The maximum atomic spin moment and formation energy shown here for 9 crystals of space group Fm-3m that contain tungsten come from PBEsol calculations run in GPAW 26.7.0. No calculation is needed for the mean atomic mass, since the formula fixes it.

```
crystal	max. spin moment of an atom (μB)	mean atomic mass (u)	formation energy (eV/atom)
Ba2WMoO6	0.5	65.0	-2.49
Sr2NiWO6	1.6	51.4	-2.37
Ba2NiWO6	1.6	61.3	-2.35
Sr2CuWO6	0.6	51.9	-2.29
K2CuWF6	2.1	44.0	-2.03
Mn3W	2.4	87.2	0.07
MnW3	0.8	151.6	0.12
FeW3	1.8	151.8	0.16
CoW3	1.1	152.6	0.24
```

Crystals with a higher mean atomic mass tend to have a higher formation energy as well. Ba2WMoO6 doesn't follow this tendency: its mean atomic mass is higher than that of K2CuWF6 (65.0 u against 44.0 u), yet its formation energy is lower (-2.49 eV/atom against -2.03 eV/atom).